Crystals of space group Ccce: lattice parameter a and lattice parameter b

For 10 crystals of space group Ccce, the lattice parameter a and lattice parameter b were computed at the PBEsol level with SIESTA. The table gives the results.

| crystal | a (Å) | b (Å) |
|---|---|---|
| PdSn4 | 6.4584 | 11.4998 |
| PtSi4 | 5.5643 | 9.7958 |
| AuSn4 | 6.6174 | 11.7643 |
| CuSn4 | 6.3240 | 11.8373 |
| In4Au | 6.4484 | 11.8357 |
| Ag4Au | 5.4786 | 13.0011 |
| PdSb4 | 6.4116 | 11.9230 |
| AuSb4 | 6.4411 | 12.5344 |
| PtSn4 | 6.4502 | 11.4709 |
| Mg4Pd | 6.2128 | 11.1732 |

The lattice parameter b and the lattice parameter a show no clear relation in this table.